For 7 sulfur vacancies, the maximum shift of a host atom and outward shift of the neighbours were calculated with PET-MAD-S 1.6, using UPET, and are collected in the table that follows.

| crystal | crystal structure | defect | max. shift of a host atom (Å) | mean outward shift of neighbours (Å) |
|---|---|---|---|---|
| NiS | P4_2/mmc | S vacancy, cell of 31 atoms | 0.1 | 0.0 |
| ZrWCS | P-6m2 | S vacancy (next to 6 W), cell of 31 atoms | 0.1 | 0.0 |
| WSn3S8 | R-3m | S vacancy (next to 3 Sn), cell of 23 atoms | 0.2 | 0.0 |
| Pb2SeS | R-3m | S vacancy, cell of 27 atoms | 0.2 | -0.1 |
| ZnS | zinc blende | S vacancy, cell of 31 atoms | 0.4 | -0.4 |
| CuS | P6_3/mmc | S vacancy (4-fold site), cell of 35 atoms | 1.0 | -0.5 |
| As2S3 | – | S vacancy (site 1 of 6), sheet, cell of 19 atoms | 1.2 | -0.4 |

On the whole, crystals with a larger outward shift of the neighbours have a smaller maximum shift of a host atom. The tendency does not hold in every case. Compare the S vacancy in As2S3 and the S vacancy in CuS: the former has the larger outward shift of the neighbours (-0.4 Å against -0.5 Å), but its maximum shift of a host atom is larger (1.2 Å against 1.0 Å).